**Films that contain magnesium compared by surface energy, electron affinity, ionisation energy and band gap**

This table covers 8 films that contain magnesium. Its columns hold the surface energy, electron affinity, ionisation energy and band gap, which we obtain from PBE calculations in VASP 6.6.1.

| crystal | crystal structure | film | surface energy (J/m²) | electron affinity (eV) | ionisation energy (eV) | band gap (eV) |
|---|---|---|---|---|---|---|
| Mg4Te3Se(11-20) | P3m1 | 4.5 Å | 0.26 | 3.1 | 6.007 | 2.93 |
| MgBe3O4(11-20) | P3m1 | 7.2 Å | 0.57 | 2.1 | 5.979 | 3.90 |
| MgSiP2(010) | Pna2_1 | 12.1 Å | 0.65 | 3.9 | 5.612 | 1.69 |
| MgZn4Te5(11-20) | R3m | 6.6 Å | 0.26 | 3.5 | 5.329 | 1.81 |
| MgO(110) | zinc blende | 4.9 Å | 1.34 | 2.8 | 5.192 | 2.43 |
| Mg2PCl(11-20) | P3m1 | 11.9 Å | 0.57 | 3.5 | 5.004 | 1.54 |
| BaMg2P2(11-20) | P-3m1 | 13.2 Å | 0.72 | 2.6 | 4.047 | 1.42 |
| MgTiN2(001) | Pnma | 10.7 Å | 1.37 | 2.8 | 4.046 | 1.22 |

The ionisation energy is highest for Mg4Te3Se(11-20) and lowest for MgTiN2(001): 6.007 eV against 4.046 eV. Crystals with a higher ionisation energy mostly have a larger band gap as well. MgSiP2(010) and MgO(110) break the tendency. The ionisation energy is higher for MgSiP2(010) (5.612 eV, against 5.192 eV), while the band gap is smaller for MgSiP2(010) (1.69 eV, against 2.43 eV).